**Crystals of space group P3m1 that contain arsenic: volume per atom, maximum zone-centre phonon frequency without LO shift and density**

Here we collect the volume per atom, maximum zone-centre phonon frequency without LO shift and density of 7 crystals of space group P3m1 that contain arsenic. The values come from calculations with GFN1-xTB, run in tblite 0.8.0.

```
crystal      volume per atom (Å³)  max. phonon at Γ, no LO shift (cm⁻¹)  density (g/cm³)
Al6As5N                     20.04                                555.45              3.8
Al4GaInAs6                  22.65                                367.93              4.5
Al2Ga6SbAs7                 24.01                                336.40              4.8
Ga2InAs2P                   24.06                                332.48              5.0
Al2GaIn3As6                 24.68                                346.38              5.1
Ga5InAs6                    24.18                                256.61              5.2
GaIn5As5N                   25.37                                437.42              5.6
```

Of all crystals here, GaIn5As5N has the highest density, with 5.6 g/cm³. At the other end is Al6As5N, with 3.8 g/cm³. There is a trend between the volume per atom and the density. Crystals with a larger volume per atom mostly show a higher density.

Al2GaIn3As6 and Ga5InAs6 break the pattern. The volume per atom is 24.68 Å³ for Al2GaIn3As6 and 24.18 Å³ for Ga5InAs6. The density is 5.1 g/cm³ for Al2GaIn3As6 and 5.2 g/cm³ for Ga5InAs6, so that of Al2GaIn3As6 is lower. To get the density, divide the mean atomic mass by the volume per atom. If the mass is in u and the volume in Å³, multiply by 1.6605 to obtain g/cm³. The 4 crystals that contain aluminium have a mean density of 4.5 g/cm³. The others have a mean of 5.3 g/cm³.